This table covers 13 crystals that contain tin. For each it gives minimum direct gap, mean nearest-neighbour distance and effective electron mass, as calculated with r2SCAN+rVV10 using the unnamed plane-wave code.

| crystal | structure | minimum direct gap (eV) | mean nearest-neighbour distance (Å) | electron mass (mₑ) |
|---|---|---|---|---|
| SnO | Pmn2_1 | 2.36 | 2.1172 | 0.35 |
| Sr2ZrSnO6 | P4mm | 3.84 | 2.2012 | 0.34 |
| Zr2SnPbO6 | Pmm2 | 1.95 | 2.1148 | 0.35 |
| ZrSn2Pb3O9 | Pmm2 | 2.83 | 2.1290 | 0.41 |
| Si3SnO8 | P3m1 | 3.85 | 1.6251 | 0.77 |
| Sn3N4 | P6_3/m | 0.54 | 2.0262 | 0.11 |
| SnPbBr4 | P4/nmm | 1.95 | 2.9263 | 0.33 |
| SiSn2PbO8 | P2 | 1.58 | 1.9009 | 0.21 |
| Ge7SnSe8 | Cm | 1.01 | 2.5638 | 0.24 |
| GeSnO3 | R32 | 0.55 | 1.9934 | 0.25 |
| ZrSn2Pb3O9 | P-3m1 | 3.13 | 2.1935 | 0.31 |
| ZnSnSe2 | P-6m2 | 0.77 | 2.5439 | 0.60 |
| MgSnS2 | P4/nmm | 1.20 | 2.5821 | 0.59 |

In this table, the effective electron mass does not clearly track the mean nearest-neighbour distance. SnPbBr4 has the largest mean nearest-neighbour distance in the table, 2.9263 Å. Si3SnO8 has the smallest mean nearest-neighbour distance, 1.6251 Å.

These calculations do not tell whether each crystal can be made. Some of them exist only on paper.